For 8 crystals of four elements, the effective electron mass and band gap were calculated with rSCAN, using VASP 6.6.1. The table collects the results. All calculations start from structures that had been relaxed with r2SCAN.

| crystal | electron mass (mₑ) | band gap (eV) |
|---|---|---|
| Sr2ZrSnO6 (I4/m) | 0.5 | 4.727 |
| Sr2HfTiO6 (Pmm2) | 1.4 | 2.659 |
| LaYCu2O4 (P2/m) | 0.7 | 2.618 |
| HfSi3Ge2N8 (C2) | 0.5 | 2.562 |
| HfSiSn2O8 (Pmmm) | 0.3 | 2.293 |
| LaZrNO2 (Pmma) | 0.6 | 1.738 |
| SiGeAs2O (P2_1) | 0.4 | 1.148 |
| Al2Ga2SbAs3 (Pm) | 0.1 | 0.963 |

Of all entries, Sr2ZrSnO6 shows the largest band gap and Al2Ga2SbAs3 the smallest band gap. Crystals with a larger band gap mostly have a larger effective electron mass as well. Sr2ZrSnO6 and LaYCu2O4 go against the tendency. With 4.727 eV against 2.618 eV, the band gap of Sr2ZrSnO6 is larger, while its effective electron mass, 0.5 mₑ, is smaller than that of LaYCu2O4, 0.7 mₑ. The band gap hardly separates Sr2HfTiO6 from LaYCu2O4 (2.659 eV against 2.618 eV). Their effective electron masses, 1.4 mₑ and 0.7 mₑ, differ clearly.